**Band gaps of selected crystals of space group R3m**

For 8 crystals of space group R3m, the band gaps given below were computed with Quantum ESPRESSO 7.5 at the LDA level. Prior to these calculations, all structures had been relaxed using r2SCAN. Values of the mean atomic mass follow from the formula of each crystal and are not calculation results. It is well established that LDA tends to underestimate band gaps relative to measurement.

```
crystal,mean atomic mass (u),band gap (eV)
AlBN2,16.5,3.1
AlBP2,24.9,0.5
CsClO3,43.3,5.2
AlBAs2,46.9,0.5
Al3Ga2As5,59.5,0.8
AlBSb2,70.3,0.0
CdSnAsP,84.3,0.0
CdHg3Te4,153.1,0.0
```

The mean atomic mass generally runs counter to the band gap, being lower in crystals whose band gap is larger. This tendency is not without exceptions. Although Al3Ga2As5 has the larger band gap (0.8 eV against 0.5 eV for AlBP2), its mean atomic mass of 59.5 u is higher than that of AlBP2, 24.9 u.